Band gaps of crystals of space group I-4

The table below lists the band gaps of 7 crystals of space group I-4, calculated with PW91 in SIESTA 5.4.2. All structures had first been relaxed with a separate method, PBEsol. The formula alone determines the mean atomic mass, so that column is not a result of the calculations.

| crystal | band gap (eV) | mean atomic mass (u) |
|---|---|---|
| Ga2CdTe4 | 1.20 | 108.89 |
| GaInSb2N4 | 0.00 | 60.51 |
| LaScAlBiO6 | 2.36 | 51.58 |
| GaInB2N4 | 2.85 | 32.77 |
| VZn2BAs4 | 0.00 | 61.52 |
| Al2GaInN4 | 2.26 | 36.82 |
| Zr2HfSnO8 | 3.76 | 50.64 |

Crystals with a larger band gap mostly have a lower mean atomic mass. GaInSb2N4 and Ga2CdTe4 break the rule: Ga2CdTe4 has a larger band gap (1.20 eV against 0.00 eV) and still a higher mean atomic mass (108.89 u against 60.51 u).